The table covers 6 selenium vacancies. Each row gives the defect formation energy, maximum shift of a host atom and density of states near the Fermi level as calculated with r2SCAN+rVV10 in the unnamed code.

```
crystal,crystal structure,defect,defect formation energy (eV),max. shift of a host atom (Å),DOS within 0.4 eV of the Fermi level (states/eV per atom)
TaMoSe4,Cm,"Se vacancy (site 1 of 4), cell of 35 atoms",2.978,0.43,0.4
PdSe2,Pa-3,"Se vacancy, cell of 23 atoms",1.205,0.14,0.6
NbWSe4,P-6m2,"Se vacancy (next to 3 Nb), cell of 23 atoms",2.443,0.35,0.2
TaWSe2S2,P3m1,"Se vacancy (next to 3 Ta), cell of 23 atoms",2.424,0.40,0.2
TaW3Te4Se4,P3m1,"Se vacancy (site 3 of 4), cell of 35 atoms",3.460,1.77,0.3
VCrP2Se8,C2,"Se vacancy (site 2 of 4), cell of 35 atoms",1.817,0.32,0.2
```

- The Se vacancy in PdSe2 sits at the low end with a maximum shift of a host atom of 0.14 Å, and the Se vacancy in TaW3Te4Se4 at the high end with 1.77 Å.
- There is a tendency for the maximum shift of a host atom to be larger where the defect formation energy is higher.
- The Se vacancy in NbWSe4 and the Se vacancy in TaWSe2S2 go against this: the defect formation energy of the Se vacancy in NbWSe4 is higher (2.443 eV against 2.424 eV), yet its maximum shift of a host atom is smaller (0.35 Å against 0.40 Å).
- The mean maximum shift of a host atom is 0.87 Å among the 3 crystals that contain tantalum and 0.27 Å among the others.

Defects are taken as neutral, and atoms removed or added are exchanged with the pure elements.